## Formation energy, Poisson's ratio, density and volume per atom: results for crystals that contain arsenic

The table below lists formation energy, Poisson's ratio, density and volume per atom for 8 crystals that contain arsenic, calculated with rev-vdW-DF2 in CP2K 2026.2.

| crystal | formation energy (eV/atom) | Poisson's ratio | density (g/cm³) | volume per atom (Å³) |
|---|---|---|---|---|
| SrCaAsCl (Pmmm) | -1.7185 | 0.215 | 3.4 | 28.68 |
| RuSbAs (Pmn2_1) | -0.1699 | 0.221 | 8.3 | 19.81 |
| CaHfAs2 (R-3m) | -1.1973 | 0.224 | 6.7 | 22.80 |
| As2SeS2 (Cm) | -0.1980 | 0.224 | 4.4 | 22.32 |
| PtAs2 (Pa-3) | -0.4594 | 0.245 | 10.3 | 18.62 |
| Al3SbAs2 (Imm2) | -0.4033 | 0.250 | 3.8 | 25.60 |
| NbAs (I4_1md) | -0.6387 | 0.270 | 7.8 | 17.90 |
| WAs2 (I4/mcm) | 0.1865 | 0.301 | 10.8 | 17.17 |

Values of Poisson's ratio range from 0.215 for SrCaAsCl to 0.301 for WAs2. Crystals with a larger volume per atom mostly have a lower Poisson's ratio. Compare Al3SbAs2 and RuSbAs: Al3SbAs2 has the larger volume per atom (25.60 Å³, 19.81 Å³), yet its Poisson's ratio of 0.250 is higher than that of RuSbAs, 0.221.